# Crystals of space group P2/m that contain selenium: lattice parameter a and lattice parameter b

This section reports calculated lattice parameter a and lattice parameter b for 12 crystals of space group P2/m that contain selenium. All values come from vdW-DF-cx calculations carried out in SIESTA 5.4.2.

\begin{tabular}{lrr}
\hline
crystal & a (Å) & b (Å) \\
\hline
WPbSe4 & 5.73 & 3.546 \\
TaPtSe4 & 5.90 & 3.644 \\
Sn8SeS7 & 7.15 & 4.129 \\
Pb8SeS7 & 7.33 & 4.232 \\
PtWSe4 & 5.62 & 3.545 \\
CaY2Te2Se2 & 7.14 & 4.259 \\
NbPtSe4 & 5.86 & 3.644 \\
HfTaSe4 & 6.19 & 3.599 \\
PdWSe4 & 5.62 & 3.512 \\
VPtSe4 & 5.58 & 3.595 \\
TiPtSe4 & 5.85 & 3.658 \\
HfTeSe & 6.48 & 3.804 \\
\hline
\end{tabular}

In terms of lattice parameter a, Pb8SeS7 (7.33 Å) and VPtSe4 (5.58 Å) mark the two ends of the range. Crystals with a larger lattice parameter b tend, on the whole, to have a larger lattice parameter a as well. One departure from the trend involves TiPtSe4 and HfTaSe4. The lattice parameter b is 3.658 Å for TiPtSe4 and 3.599 Å for HfTaSe4, whereas the lattice parameter a is 5.85 Å and 6.19 Å respectively, so the lattice parameter a of TiPtSe4 is smaller despite its larger lattice parameter b. In the series VPtSe4 5.58 Å, NbPtSe4 5.86 Å, TaPtSe4 5.90 Å, where one element is swapped for the next one down its group, every step brings a rise in the lattice parameter a.